Below are the volume per atom, net spin moment per atom and density of 8 crystals of space group Pm-3m. They were calculated with r2SCAN. The program was the unnamed code.

```
crystal  volume per atom (Å³)  net moment per atom (μB)  density (g/cm³)
VBe3O4                  7.402                       0.0             3.98
NdB6                   10.102                       0.5             4.91
EuB6                   10.231                       1.0             5.03
Zr3VO8                 10.475                       0.1             5.98
ErRh3C                 14.149                       0.6            11.45
Ho3YN4                 14.393                       1.5             9.23
LaHo3N4                15.503                       1.5             9.23
Ca3VSe4                24.375                       0.0             4.15
```

Crystals with a larger net spin moment per atom mostly have a higher density as well. Ho3YN4 and ErRh3C form an exception. Ho3YN4 has the larger net spin moment per atom of the two, with 1.5 μB against 0.6 μB. Its density, however, is lower, with 9.23 g/cm³ against 11.45 g/cm³. Of the crystals in the table, 3 contain vanadium. For these, the density averages 4.70 g/cm³. For the rest, it averages 7.97 g/cm³.